# Substitution energy, change in volume per atom and distance to the site's neighbours across point defects in crystals that contain sodium, calculated values

Below are the substitution energy, change in volume per atom and distance to the site's neighbours for 9 point defects in crystals that contain sodium. All values come from PET-OMat-S calculations that I ran in UPET 0.3.1.

```
crystal    crystal structure                                                                defect  substitution energy (eV)  change in volume (%)  mean distance to neighbours (Å)
Ba2NaLiH6              Fm-3m                                            Cd-doped, cell of 40 atoms                       0.9                  0.08                           2.0488
Na2Cd3S4               P-43m                                            Mg-doped, cell of 36 atoms                      −0.3                 −1.25                           2.5218
NaCl                    Immm  Te-doped, +0.75% biaxial strain in the (110) plane, cell of 32 atoms                       4.0                  2.86                           3.0074
NaLiC2                  Imm2                                            Ca-doped, cell of 32 atoms                      −0.5                  3.19                           2.4893
NaMg4Sc                F-43m                                            Hf-doped, cell of 24 atoms                       1.2                 −1.38                           3.4877
NaLiNb2O6                 R3                                            Ba-doped, cell of 40 atoms                      −1.2                  5.57                           2.6665
Th3Na             Cu3Au type                                             Y-doped, cell of 32 atoms                      −1.5                  0.34                           3.5543
Na2TaO3                 C2/m                                            Ca-doped, cell of 36 atoms                      −0.4                  0.46                           2.3856
Na4HgP2                 R-3m                                            Ge-doped, cell of 28 atoms                       1.4                  1.56                           2.5252
```

Te-doped NaCl has the highest substitution energy in the table, at 4.0 eV, and Y-doped Th3Na the lowest substitution energy, at −1.5 eV. Knowing the change in volume per atom of a crystal in this set tells me little about its substitution energy. Defect energies are given for neutral defects, with atoms exchanged with the pure elements.